Data set on crystals of four elements: band gaps

For 19 crystals of four elements, the band gaps were computed with HSE06@PBE using GPAW 26.7.0, and the results are collected in the following table. Prior to these calculations, the structures had been relaxed using rev-vdW-DF2. Mean atomic masses were derived from the formulas and are not outputs of the calculations.

```
crystal            mean atomic mass (u)  band gap (eV)
WMoCl4O4 (Pm)                      48.6            3.4
GaTlBr2Cl2 (C2/m)                  84.1            3.0
GaIn2B3N6 (P-6)                    34.7            2.9
MoSiBr4N2 (Amm2)                   59.0            2.8
HgAsI2N (Amm2)                    108.7            1.9
SiSnS2F2 (Pmn2_1)                  41.5            1.9
AgBiNCl (R3m)                      91.6            1.4
GeSnPCl (Pmn2_1)                   64.4            1.3
SnPbSeS (Pm)                      109.2            1.2
NbReW2S8 (Pmm2)                    75.3            1.1
WMoTe3S (Pmc2_1)                  115.8            1.0
GaB5P3N3 (P-6m2)                   21.6            0.9
W2Mo2Te7Se (P3m1)                 127.6            0.9
Mg2CdSn5O8 (Pm)                    55.2            0.8
Ge2Sn2TeS3 (Pm)                    75.8            0.8
Ge2SbAsS5 (P3m1)                   55.8            0.8
GaB3As2N2 (Pmm2)                   35.0            0.7
Ge3PbSe2S2 (Imm2)                  80.9            0.6
SnBiSbTe4 (C2/m)                  137.1            0.4
```

No clear relation between mean atomic mass and band gap is apparent in this table.